For each of 6 crystals that contain germanium, the following table gives the density of states near the Fermi level and volume per atom as calculated with r2SCAN+D3(BJ)-ATM in the unnamed code.

```
crystal	structure	DOS within 0.2 eV of the Fermi level (states/eV per atom)	volume per atom (Å³)
V3Ge	Pm-3n	1.411	13.148
VGe2	P6_222	0.591	14.246
TiWSi2Ge2	F222	0.305	14.388
PdGe	Pnma	0.244	15.965
HfTi3Ge2	I4mm	0.891	16.747
ZrTi3Ge2	I4mm	0.933	16.981
```

Here the volume per atom and the density of states near the Fermi level appear to be largely unrelated.